**Results for crystals that contain oxygen: density of states near the Fermi level and Fermi velocity**

The density of states near the Fermi level and Fermi velocity shown here for 16 crystals that contain oxygen come from r2SCAN calculations run in GPAW. These calculations start from structures that were relaxed with PBE beforehand. The mean atomic mass isn't a calculated result. It follows directly from the formula.

| crystal | mean atomic mass (u) | DOS within 0.2 eV of the Fermi level (states/eV per atom) | mean Fermi velocity (×10⁵ m/s) |
|---|---|---|---|
| VWCO (P3m1) | 66 | 0.803 | 2.07 |
| CdCuO2 (P4/mmm) | 52 | 0.185 | 6.40 |
| NaInO (P4/mmm) | 51 | 0.204 | 5.84 |
| CaCuO2 (P4/mmm) | 34 | 0.174 | 6.80 |
| CuAgO2 (C2/m) | 51 | 0.251 | 1.84 |
| TaWCO (P3m1) | 98 | 0.768 | 2.05 |
| WMoCO (P3m1) | 77 | 0.362 | 3.01 |
| Cd2TeO (P3m1) | 92 | 0.230 | 3.56 |
| InCuO2 (P4mm) | 53 | 0.357 | 5.02 |
| NbWCO (P3m1) | 76 | 0.811 | 2.03 |
| MnO2 (fluorite) | 29 | 0.299 | 3.46 |
| CsO2 (I4/mmm) | 55 | 2.251 | 0.83 |
| CuO (P4_2/mmc) | 40 | 0.550 | 2.98 |
| InAgSO (P3m1) | 68 | 0.390 | 2.81 |
| CuScO2 (P4/mmm) | 35 | 0.305 | 5.12 |
| Mn2TeO (P3m1) | 63 | 0.456 | 3.49 |

The Fermi velocity ranges from 0.83 ×10⁵ m/s for CsO2 up to 6.80 ×10⁵ m/s for CaCuO2. The density of states near the Fermi level and the Fermi velocity mostly move in opposite directions, so a higher density of states near the Fermi level usually means a lower Fermi velocity. Mn2TeO doesn't follow this tendency: its density of states near the Fermi level is higher than that of CuAgO2 (0.456 states/eV per atom against 0.251 states/eV per atom), yet its Fermi velocity is higher (3.49 ×10⁵ m/s against 1.84 ×10⁵ m/s).